Calculated change in volume per atom and substitution energy of indium-doped crystals

Below are 9 indium-doped crystals. Their change in volume per atom and substitution energy were calculated with PBE+D3(BJ). The program was VASP.

| crystal | crystal structure | defect | change in volume (%) | substitution energy (eV) |
|---|---|---|---|---|
| W2SeS3 | P3m1 | In-doped, cell of 24 atoms | 3.51 | 5.0 |
| MoSeS | C2/m | In-doped, cell of 24 atoms | 3.37 | 5.0 |
| HfSe2 | CdI2 type | In-doped, −1.5% biaxial strain in the (0001) plane, cell of 27 atoms | 0.35 | 3.6 |
| Mo4TeSe3S4 | P3m1 | In-doped, cell of 36 atoms | 1.70 | 3.6 |
| TiSnS4 | P-3m1 | In-doped, cell of 24 atoms | 1.16 | 3.3 |
| MgAl2Se2S2 | R-3m | In-doped, −2.4% biaxial strain in the (0001) plane, cell of 28 atoms | 0.76 | 2.9 |
| MgZnO2 | Pmma | In-doped, cell of 32 atoms | 3.17 | 1.4 |
| ZrSnSeS3 | P3m1 | In-doped, cell of 24 atoms | -1.62 | 0.7 |
| PtSnSe2S2 | Pm | In-doped, cell of 24 atoms | -2.33 | 0.3 |

No crystal in the table has a change in volume per atom above that of In-doped W2SeS3, which is 3.51 %. No crystal has one below that of In-doped PtSnSe2S2, which is -2.33 %. The change in volume per atom and the substitution energy tend to rise together. There may be exceptions.

Not every pair follows the trend. For In-doped MgZnO2, the change in volume per atom is 3.17 % and the substitution energy is 1.4 eV. For In-doped HfSe2, they are 0.35 % and 3.6 eV. So In-doped MgZnO2 has the larger change in volume per atom but the lower substitution energy. 3 crystals in the table contain tin. Their mean change in volume per atom is -0.93 %. The mean for the others is 2.14 %. We consider neutral defects only. The defect energies refer to exchange of atoms with the pure elements.